The table below lists the density of states near the Fermi level and distance to the site's neighbours of 18 point defects in crystals that contain silicon, all calculated with r2SCAN in VASP 6.6.1.

| crystal | crystal structure | defect | DOS within 0.4 eV of the Fermi level (states/eV per atom) | mean distance to neighbours (Å) |
|---|---|---|---|---|
| NaAlSi | P4/nmm | 6.25% Mg | 0.12 | 3.27 |
| TiSi | Cmmm | 12.5% Hf | 0.54 | 2.81 |
| Hf3Si2 | P4/mbm | 8.33% Zr | 0.64 | 2.78 |
| Ta3SiGe5 | C2 | Nb-doped, cell of 27 atoms | 0.30 | 2.78 |
| Zr5Si3 | P6_3/mcm | Ta-doped, cell of 32 atoms | 0.48 | 2.77 |
| SiSn2 | Imma | As-doped, cell of 30 atoms | 0.13 | 2.69 |
| HfVSi | P4/nmm | Al-doped, cell of 24 atoms | 0.49 | 2.68 |
| TiNbSi4 | C2/m | 16.7% W | 0.39 | 2.68 |
| Si7Ge3Sn2 | P3m1 | Bi-doped, cell of 36 atoms | 0.18 | 2.66 |
| WSiGe | Amm2 | 25% Mn | 0.24 | 2.63 |
| PdPt2IrSi4 | Pm | 6.25% Ge | 0.22 | 2.63 |
| BaAlSi | P-6m2 | 25% Ga | 0.47 | 2.51 |
| NiSi | P2_13 | 12.5% Cu | 0.37 | 2.46 |
| Si7Ge | R3 | Ga-doped, cell of 32 atoms | 0.11 | 2.43 |
| Hf2SiC | Imm2 | 12.5% Sn | 0.58 | 2.39 |
| Si2GeC | Pmm2 | Li-doped, cell of 32 atoms | 0.26 | 2.35 |
| MoSiC2 | P3m1 | 25% Nb | 0.29 | 2.11 |
| V5SiB2 | I4/mcm | 25% C | 0.35 | 1.88 |

Looking at the density of states near the Fermi level, the two ends of the range are Hf3Si2 with 8.33% Zr at 0.64 states/eV per atom and Ga-doped Si7Ge at 0.11 states/eV per atom. The distance to the site's neighbours and the density of states near the Fermi level do not appear to be related in any obvious way here. NiSi with 12.5% Cu and Ga-doped Si7Ge have almost the same distance to the site's neighbours (2.46 Å and 2.43 Å), but their density of states near the Fermi level differs clearly, at 0.37 states/eV per atom and 0.11 states/eV per atom.